### The volumes per atom of crystals of space group P-62m

Calculations with PBE, carried out in VASP 6.6.1, give the volumes per atom of the 8 crystals of space group P-62m listed below. The mean atomic mass in the table is not a result of the calculations but follows from the formula.

```
crystal,volume per atom (Å³),mean atomic mass (u)
Si5N,13.7,25.74
Al2Cu,14.8,39.17
LiTa2O5,14.1,56.10
BAs5,18.4,64.24
Si3Sn2,31.6,64.33
TiSe3,24.1,71.20
Sb5Se,26.6,114.63
Ta2Si,16.4,129.99
```

On the whole, a higher mean atomic mass goes with a larger volume per atom in this table. An exception to the tendency is found in Ta2Si and Si3Sn2, where the mean atomic mass is higher for Ta2Si (129.99 u versus 64.33 u) while the volume per atom of Ta2Si is smaller (16.4 Å³ versus 31.6 Å³).

Of all the entries, Si3Sn2 reaches the largest volume per atom and Si5N the smallest volume per atom, at 31.6 Å³ and 13.7 Å³ respectively. Close in mean atomic mass (64.24 u and 64.33 u), the crystals BAs5 and Si3Sn2 are far apart in volume per atom, at 18.4 Å³ and 31.6 Å³.